# Band gaps calculated for crystals that contain strontium

The 14 crystals that contain strontium in the table below were treated with DD-RSH-CAM in VASP 6.6.1, and their calculated band gaps are listed. All calculations were carried out on structures relaxed beforehand with r2SCAN. Mean atomic masses were computed from the chemical formulae and do not depend on the calculations.

```json
[
  {"crystal": "Ba2Na4SrCaBi4 (C2/m)", "mean atomic mass (u)": 110.9, "band gap (eV)": 0.5},
  {"crystal": "SrCa2Sb2 (P-3m1)", "mean atomic mass (u)": 82.3, "band gap (eV)": 1.9},
  {"crystal": "SrCa2As2 (P-3m1)", "mean atomic mass (u)": 63.5, "band gap (eV)": 2.4},
  {"crystal": "SrCa2N2 (P-3m1)", "mean atomic mass (u)": 39.2, "band gap (eV)": 2.8},
  {"crystal": "Sr2TeSe (R-3m)", "mean atomic mass (u)": 95.5, "band gap (eV)": 2.9},
  {"crystal": "Sr2CaSe3 (P-3m1)", "mean atomic mass (u)": 75.4, "band gap (eV)": 3.5},
  {"crystal": "Sr2SeS (R-3m)", "mean atomic mass (u)": 71.6, "band gap (eV)": 3.8},
  {"crystal": "SrCa2S3 (P-3m1)", "mean atomic mass (u)": 44.0, "band gap (eV)": 4.0},
  {"crystal": "Sr2CaS3 (P-3m1)", "mean atomic mass (u)": 51.9, "band gap (eV)": 4.0},
  {"crystal": "SrO (rock salt)", "mean atomic mass (u)": 51.8, "band gap (eV)": 6.2},
  {"crystal": "Sr2CaO3 (P-3m1)", "mean atomic mass (u)": 43.9, "band gap (eV)": 6.3},
  {"crystal": "SrCaO2 (R-3m)", "mean atomic mass (u)": 39.9, "band gap (eV)": 6.4},
  {"crystal": "Ba2SrCaO8 (Immm)", "mean atomic mass (u)": 44.2, "band gap (eV)": 6.4},
  {"crystal": "Sr2SiO4 (I4/mmm)", "mean atomic mass (u)": 38.2, "band gap (eV)": 7.6}
]
```

The band gap broadly decreases as the mean atomic mass increases across the table. This tendency is not without exceptions. SrO has a higher mean atomic mass than SrCa2N2 (51.8 u against 39.2 u), yet its band gap is larger (6.2 eV against 2.8 eV). Of the crystals considered, Sr2SiO4 has the largest band gap, at 7.6 eV, whereas Ba2Na4SrCaBi4, at 0.5 eV, has the smallest.